## A survey of mean nearest-neighbour distance, density and minimum direct gap in crystals that contain antimony

The table summarizes TPSS results from VASP for the mean nearest-neighbour distance, density and minimum direct gap of 11 crystals that contain antimony. The mean atomic mass is not a calculated result but follows directly from the chemical formula.

| crystal | structure | mean nearest-neighbour distance (Å) | density (g/cm³) | mean atomic mass (u) | minimum direct gap (eV) |
|---|---|---|---|---|---|
| NbRuSb | half-Heusler | 2.67 | 8.9 | 105.2 | 1.5 |
| Rb2Mg2SbP | P4mm | 3.05 | 3.3 | 62.0 | 1.3 |
| AlSb | wurtzite | 2.69 | 4.1 | 74.4 | 1.1 |
| MgSiSb2 | Pna2_1 | 2.65 | 4.0 | 74.0 | 1.1 |
| LiZnSb | half-Heusler | 2.75 | 5.0 | 64.7 | 0.9 |
| AlSbAsP | P3m1 | 2.50 | 3.7 | 63.7 | 0.7 |
| Ba2AgSb | Heusler | 3.61 | 5.8 | 126.1 | 0.6 |
| InAlSb2 | P-4m2 | 2.74 | 4.9 | 96.3 | 0.6 |
| Al3Sb2P | P3m1 | 2.53 | 3.7 | 59.2 | 0.5 |
| Al2In2SbAs3 | Pm | 2.54 | 4.7 | 78.8 | 0.5 |
| CaCd2Sb2 | P-3m1 | 2.97 | 5.8 | 101.7 | 0.3 |

Of all entries, NbRuSb shows the highest density, 8.9 g/cm³, and Rb2Mg2SbP the lowest, 3.3 g/cm³. Broadly, crystals with a higher density also tend to have a higher mean atomic mass. LiZnSb does not fit this tendency: its density is higher than that of AlSb (5.0 g/cm³ against 4.1 g/cm³), yet its mean atomic mass is lower (64.7 u against 74.4 u). Comparing AlSb with LiZnSb, the first has the heavier atoms and yet the lower density. This is entirely down to the larger volume per atom, 29.9 Å³ against 21.3 Å³, since density is mean atomic mass over volume per atom. The 3 crystals that contain phosphorus have a mean density of 3.6 g/cm³, compared with 5.4 g/cm³ for the rest.